Comparing mean nearest-neighbour distance and longitudinal speed of sound among crystals of two elements

We begin with a table of 13 crystals of two elements. It shows the mean nearest-neighbour distance and longitudinal speed of sound of each crystal, calculated in VASP with MS2.

| crystal | structure | mean nearest-neighbour distance (Å) | longitudinal speed of sound (km/s) |
|---|---|---|---|
| PbSe | rock salt | 3.07 | 3.38 |
| SnSb | rock salt | 3.04 | 3.79 |
| PbS | rock salt | 2.96 | 3.72 |
| InSb | zinc blende | 2.82 | 3.45 |
| InAs | zinc blende | 2.64 | 3.94 |
| AlRh | CsCl type | 2.57 | 6.60 |
| AlNi | CsCl type | 2.48 | 6.88 |
| GaAs | zinc blende | 2.44 | 4.79 |
| HfC | rock salt | 2.31 | 6.37 |
| TaC | rock salt | 2.22 | 6.68 |
| TaN | rock salt | 2.19 | 5.79 |
| TiN | rock salt | 2.12 | 10.35 |
| GaN | wurtzite | 1.94 | 7.41 |

- There is a general tendency for the mean nearest-neighbour distance to be smaller where the longitudinal speed of sound is higher.
- The trend does not hold for AlNi and TaN. Although the longitudinal speed of sound of AlNi is higher (6.88 km/s compared with 5.79 km/s), its mean nearest-neighbour distance of 2.48 Å is larger than the 2.19 Å of TaN.
- SnSb and InSb likewise do not follow the pattern. Of the two, SnSb has the higher longitudinal speed of sound (3.79 km/s, compared with 3.45 km/s for InSb). Its mean nearest-neighbour distance, however, is larger, with 3.04 Å for SnSb and 2.82 Å for InSb.
- Among these crystals, the longitudinal speed of sound is highest for TiN and lowest for PbSe, with values of 10.35 km/s and 3.38 km/s respectively.
- If we separate the 3 crystals that contain nitrogen from the rest, we find an average longitudinal speed of sound of 7.85 km/s for this group and 4.96 km/s for the remaining crystals.